For each of 9 crystals that contain iodine, the table gives Poisson's ratio, elastic constant C13 and bulk modulus. The values come from calculations with PET-OMat-S, carried out in UPET 0.3.1.

```
crystal     structure  Poisson's ratio  C13 (GPa)  bulk modulus (GPa)
MgCuPI         P4/mmm            0.393       29.0                  62
Mn2PI           P-6m2            0.195       −6.1                  19
VHI          P6_3/mmc            0.389        2.7                  39
NaTiIN            R3m            0.277       23.2                  59
Co2PI           P-6m2            0.400       74.2                  99
Na4SrSe2I2     P4/mmm            0.347       12.6                  17
NiAgPI            R3m            0.430       46.8                  60
Cs2LuAuI6      P4/mmm            0.355        4.9                  11
Na3CrI6         P-31c            0.329        8.4                  12
```

Crystals with a higher elastic constant C13 tend to have a higher Poisson's ratio. An exception is NaTiIN: its elastic constant C13 is higher than that of VHI (23.2 GPa against 2.7 GPa), but its Poisson's ratio is lower (0.277 against 0.389). Of all entries, NiAgPI has the highest Poisson's ratio, 0.430, and Mn2PI the lowest Poisson's ratio, 0.195.